**Table: lattice parameter a, band gap and formation energy for crystals of space group P-43m**

I calculated the lattice parameter a, band gap and formation energy of 15 crystals of space group P-43m with PBEsol+D3(BJ) in SIESTA 5.4.2. The results are in the table. The mean atomic masses are taken from the formulas and were not calculated.

```
crystal     a (Å)  band gap (eV)  mean atomic mass (u)  formation energy (eV/atom)
Ga3AlAs4   5.6520            1.0                 66.98                       -0.31
Si3SnC4    4.5166            1.7                 31.38                        0.06
Al3GaP4    5.4394            1.5                 34.32                       -0.46
In3BP4     5.5193            0.5                 59.90                       -0.03
Na5Li3Te4  6.8664            2.6                 53.85                       -0.93
GaAl3As4   5.6578            1.2                 56.29                       -0.36
SiSn3C4    4.8578            1.7                 54.03                        0.57
Na5Li3O4   5.1845            2.9                 16.65                       -1.52
Zn4Te3Se   5.9609            1.2                 90.41                       -0.22
AlGa3P4    5.4264            1.5                 45.01                       -0.39
Cs4SeS4    6.7946            1.4                 82.09                       -0.99
Na7LiO4    5.3632            2.4                 19.32                       -1.44
Zn4SeS3    5.4212            2.1                 54.58                       -0.71
Au4SO      4.8980            1.3                139.32                        0.25
Ag4SO      4.9584            0.9                 79.92                        0.10
```

Na5Li3O4 has the largest band gap in the table (2.9 eV). The smallest band gap belongs to In3BP4 (0.5 eV). On the whole, the band gap is smaller where the mean atomic mass is higher. Not every pair follows the tendency. Au4SO has a higher mean atomic mass than In3BP4 (139.32 u against 59.90 u), yet its band gap of 1.3 eV is larger than the 0.5 eV of In3BP4. For the 3 crystals that contain sodium, the band gap averages 2.6 eV. The remaining crystals average 1.3 eV. PBEsol+D3(BJ) usually gives band gaps smaller than the measured values.